Results for crystals of space group Pm: volume per atom and formation energy

Listed below are 8 crystals of space group Pm with their volume per atom and formation energy. All values were computed with PBE using VASP 6.6.1.

```
crystal      volume per atom (Å³)  formation energy (eV/atom)
Mg4TeSeS2                    26.5                     −1.2209
Zr2Ni2Si3Ge                  15.6                     −0.4145
ScAlGaBP4                    19.1                     −0.4088
GaIn5As6                     28.6                     −0.2463
Mg6Al3BS12                   20.3                     −1.1733
Nb4CN3                       12.0                     −0.7769
BaSrTi2O6                    12.9                     −3.1278
Ta3AgW4                      17.0                      0.1538
```

Within this set, the formation energy does not follow the volume per atom in any recognizable way. GaIn5As6 shows the largest volume per atom of the set, 28.6 Å³, and Nb4CN3 the smallest, 12.0 Å³.